**Point defects in crystals that contain titanium: distance to the site's neighbours, change in volume per atom and gap between filled and empty levels**

Table of distance to the site's neighbours, change in volume per atom and gap between filled and empty levels for 7 point defects in crystals that contain titanium. The calculations were done in VASP 6.6.1 with PBE.

```
crystal,crystal structure,defect,mean distance to neighbours (Å),change in volume (%),gap between filled and empty levels (eV)
Ti3MnO8,P6_3mc,"Ta-doped, cell of 24 atoms",2.006,4.377,0.660
Ti2GaCuO6,R3,"Sn-doped, cell of 40 atoms",2.154,2.941,0.063
TiO2,C2,12.5% Al,1.765,0.622,0.375
TiZn2O4,P4_122,"Cu-doped, cell of 28 atoms",2.002,-0.201,0.000
Ba3HfTi2O9,Pmm2,"V-doped, cell of 30 atoms",1.965,-0.314,0.140
Zr2HfTiO8,I-42m,"Nb-doped, cell of 24 atoms",1.969,-0.607,0.000
Ba2HfTiO6,Fm-3m,"Ga-doped, cell of 40 atoms",2.085,-0.967,0.000
```

Change in volume per atom and gap between filled and empty levels tend to go up together here: where the change in volume per atom is larger, the gap between filled and empty levels is mostly larger as well. Compare Sn-doped Ti2GaCuO6 with TiO2 with 12.5% Al: change in volume per atom is 2.941 % and 0.622 %, gap between filled and empty levels is 0.063 eV and 0.375 eV. So Sn-doped Ti2GaCuO6 has the larger change in volume per atom but the smaller gap between filled and empty levels. The 3 crystals that contain hafnium have a mean gap between filled and empty levels of 0.047 eV. For the others the mean is 0.275 eV.